## A table of crystals of space group I-4m2: shear modulus, elastic constant C33 and elastic constant C13

The table below lists the shear modulus, elastic constant C33 and elastic constant C13 of 10 crystals of space group I-4m2, all calculated with PET-OMAD-S in UPET.

```
crystal      shear modulus (GPa)  C33 (GPa)  C13 (GPa)
TiTa2NbC4                    159      595.5        119
TaNb2VC4                     150      588.9        137
TiWMo2Si8                    138      404.5         99
HfPtRuSi2                     93      358.0        130
HfMoN                         98      245.7        175
YAl2In2N5                     51      197.7        115
Al2GaP2N                      58      136.7         83
SrCuAuGe2                     19      133.7         56
Mg2Zn2CdSe5                   18       70.2         46
ZnHg2Te3                      15       56.6         38
```

The elastic constant C33 and the shear modulus move together for most of these crystals, a higher elastic constant C33 generally coming with a higher shear modulus. The trend is not without exceptions. The elastic constant C33 of HfPtRuSi2 is higher than that of HfMoN, 358.0 GPa compared with 245.7 GPa, but the shear modulus of HfPtRuSi2 is lower: 93 GPa against 98 GPa.